Table of maximum shift of a host atom, defect formation energy and outward shift of the neighbours for point defects in crystals that contain cadmium

Using Quantum ESPRESSO, I obtained the maximum shift of a host atom, defect formation energy and outward shift of the neighbours of 8 point defects in crystals that contain cadmium at the PBEsol level. These calculated values are listed in the table.

| crystal | crystal structure | defect | max. shift of a host atom (Å) | defect formation energy (eV) | mean outward shift of neighbours (Å) |
|---|---|---|---|---|---|
| ZnCdSeS | R3m | S vacancy, cell of 27 atoms | 0.6 | 2.456 | −0.3 |
| MgCdHgTe3 | Imm2 | Hg vacancy, cell of 29 atoms | 0.4 | 2.050 | −0.3 |
| Cd3Se2S | Cm | Cd vacancy (site 5 of 6), cell of 23 atoms | 0.3 | 3.285 | −0.2 |
| Cd2HgS3 | I-4m2 | Hg vacancy, +1% biaxial strain in the (001) plane, cell of 29 atoms | 0.2 | 2.909 | −0.1 |
| RbCdF3 | cubic perovskite | Rb vacancy, cell of 39 atoms | 0.2 | 5.319 | 0.2 |
| ZnCd2Te3 | I-4m2 | Zn-on-Cd antisite, cell of 30 atoms | 0.2 | −0.021 | −0.1 |
| CdAg | CsCl type | Cd vacancy, cell of 31 atoms | 0.1 | 1.016 | −0.1 |
| ScCd3 | P6_3/mmc | Sc vacancy, cell of 23 atoms | 0.1 | 0.579 | −0.1 |

Averaged over the 3 crystals that contain sulfur, the maximum shift of a host atom is 0.4 Å. For the other crystals the mean is 0.2 Å. The outward shift of the neighbours and the maximum shift of a host atom broadly run against each other in this table. A larger outward shift of the neighbours usually comes with a smaller maximum shift of a host atom. I find a departure from this tendency in the Rb vacancy in RbCdF3 and the Cd vacancy in CdAg. The outward shift of the neighbours is 0.2 Å for the Rb vacancy in RbCdF3 and −0.1 Å for the Cd vacancy in CdAg, so it is larger for the Rb vacancy in RbCdF3, yet the maximum shift of a host atom of the Rb vacancy in RbCdF3, 0.2 Å, is larger than the 0.1 Å of the Cd vacancy in CdAg. I considered neutral defects only, with energies given relative to the pure elements as the reservoirs for added or removed atoms.